## Computed band gap, electron affinity and ionisation energy of films that contain sodium

The table below collects the band gap, electron affinity and ionisation energy of 8 films that contain sodium, all of which were calculated at the HSE06@PBE level with GPAW. The geometries entering these calculations stem from an earlier relaxation with PBE.

| crystal | crystal structure | film | band gap (eV) | electron affinity (eV) | ionisation energy (eV) |
|---|---|---|---|---|---|
| RbNaHI(110) | P4mm | 9.2 Å | 4.1 | 1.3 | 5.311 |
| NaCl(110) | rock salt | 12.1 Å | 5.6 | 1.7 | 7.325 |
| Na2S(110) | antifluorite | 13.9 Å | 3.2 | 2.2 | 5.321 |
| NaSb(001) | P2_1/c | 11.2 Å | 1.3 | 2.5 | 3.826 |
| NaLiAl2S4(11-20) | P3m1 | 9.6 Å | 3.4 | 3.1 | 6.543 |
| NaBiSe2(001) | Fd-3m | 12.1 Å | 2.1 | 3.3 | 5.321 |
| Na4SnS4(001) | P-42_1c | 3.5 Å | 3.1 | 3.3 | 6.391 |
| NaBiTe2(11-20) | R-3m | 6.8 Å | 0.9 | 3.9 | 4.867 |

In most of these crystals a larger band gap is matched by a smaller electron affinity, although this holds as a tendency rather than a rule. One departure from the trend concerns Na4SnS4(001) and NaSb(001). Although the band gap of Na4SnS4(001) is larger, at 3.1 eV compared with 1.3 eV, its electron affinity is larger, 3.3 eV against 2.5 eV. The largest band gap in the set belongs to NaCl(110) (5.6 eV), and the smallest to NaBiTe2(11-20) (0.9 eV).